Calculated values of distance to the site's neighbours, change in volume per atom and maximum gap near the Fermi level are given below for 11 point defects in crystals that contain germanium. All calculations used r2SCAN and were run in the unnamed plane-wave code.

| crystal | crystal structure | defect | mean distance to neighbours (Å) | change in volume (%) | max. gap near the Fermi level (eV) |
|---|---|---|---|---|---|
| Si5Ge4Sn | Imm2 | S-doped, cell of 50 atoms | 2.53 | 0.277 | 0.256 |
| Si7Ge | Pm | Ga-doped, cell of 32 atoms | 2.40 | 0.322 | 0.320 |
| Ge4Te3S | Cm | Cl-doped, cell of 32 atoms | 2.85 | 0.391 | 0.349 |
| Si2Ge3Sn | I-4m2 | As-doped, +1% biaxial strain in the (001) plane, cell of 30 atoms | 2.57 | 0.004 | 0.355 |
| Si9Ge | Cm | 11.1% B | 2.07 | -8.756 | 0.359 |
| Mg2Ge | antifluorite | Al-doped, cell of 48 atoms | 2.66 | -0.690 | 0.428 |
| ZnAg2GeSe4 | I-4 | Sn-doped, cell of 40 atoms | 2.55 | 1.222 | 0.628 |
| ZnCu2GeS4 | I-42m | Si-doped, cell of 40 atoms | 2.16 | -0.658 | 0.901 |
| SiGe2Sn3N8 | Pm | V-doped, cell of 42 atoms | 1.88 | -0.974 | 1.001 |
| Na2Ge3P3 | C2/m | Ca-doped, cell of 32 atoms | 3.35 | -0.335 | 1.213 |
| GeS2 | I-42d | Se-doped, cell of 48 atoms | 2.35 | 0.531 | 2.861 |

The distance to the site's neighbours shows no clear dependence on the maximum gap near the Fermi level in these results. Averaged over the 3 crystals that contain sulfur, the maximum gap near the Fermi level is 1.370 eV. For the others the mean is 0.570 eV.